The table lists the maximum gap near the Fermi level and distance to the site's neighbours of 11 point defects in crystals that contain sulfur, calculated with r2SCAN in GPAW.

```
crystal	crystal structure	defect	max. gap near the Fermi level (eV)	mean distance to neighbours (Å)
AlS	–	Sn-doped, sheet, cell of 36 atoms	2.23	2.5575
Ga2GeS	I-42d	Si-doped, cell of 32 atoms	1.25	2.3904
Zn3Se2S	P3m1	P-doped, cell of 24 atoms	2.01	2.3159
Li2S	antifluorite	5% Cl	3.81	2.6372
ZrHfS4	–	25% Ta, sheet	1.27	2.4718
Li3NbS4	P-43m	25% As	2.04	2.7157
Ga2HgS4	I-4	Cd-doped, cell of 35 atoms	2.19	2.5413
YTlS2	R-3m	25% Sn	0.57	2.7176
Cd6Se5S	Cm	20% Cl	0.95	2.7600
InAgS2	I-42d	Zn-doped, cell of 32 atoms	0.72	2.3821
WSeS	–	8.33% Bi, sheet	1.58	2.8696
```

The distance to the site's neighbours and the maximum gap near the Fermi level appear unrelated across these crystals. The values of maximum gap near the Fermi level span from 3.81 eV for Li2S with 5% Cl down to 0.57 eV for YTlS2 with 25% Sn. With a distance to the site's neighbours of 2.7157 Å, Li3NbS4 with 25% As is close to YTlS2 with 25% Sn at 2.7176 Å. The maximum gap near the Fermi level of Li3NbS4 with 25% As, 2.04 eV, differs clearly from the 0.57 eV of YTlS2 with 25% Sn.